# Calculated density and degree of spin polarisation near the Fermi level of crystals that contain nickel

We calculated the density and degree of spin polarisation near the Fermi level of 13 crystals that contain nickel with PBE in the unnamed plane-wave code. The results are collected in the table.

\begin{tabular}{lrr}
\hline
crystal & density (g/cm³) & degree of spin polarisation (\%) \\
\hline
MnNiP (P-62m) & 7.0 & 55.2 \\
NiSnBi2O6 (Cm) & 8.0 & 3.3 \\
Ni3Sn (R-3m) & 8.6 & 58.2 \\
FeNi3 (Pmmn) & 8.7 & 62.8 \\
Mn2Ni4HgGe (R-3m) & 9.8 & 23.9 \\
NiPd (CsCl type) & 10.3 & 65.7 \\
NiAg2Ru (P4/mmm) & 10.3 & 33.9 \\
NiPd (C2/m) & 10.3 & 79.0 \\
Fe2NiAu (P2/m) & 11.5 & 61.6 \\
FeNi4Au2 (R-3m) & 12.1 & 74.9 \\
Hf4Co3Ni (Im-3m) & 12.4 & 1.2 \\
MnCoNi3Pt3 (P-4m2) & 13.8 & 57.0 \\
NiPt2Ru (P4/mmm) & 15.9 & 24.9 \\
\hline
\end{tabular}

Within this set, knowing the density of a crystal says little about its degree of spin polarisation near the Fermi level. Among these crystals, the degree of spin polarisation near the Fermi level is highest for NiPd (C2/m), at 79.0 %, and lowest for Hf4Co3Ni, at 1.2 %. Of the crystals in the table, 3 contain iron. Their mean degree of spin polarisation near the Fermi level is 66.4 %, while the others average 40.2 %.

Whether every crystal listed here can be synthesized is not established by these calculations. Some are known only as hypothetical structures.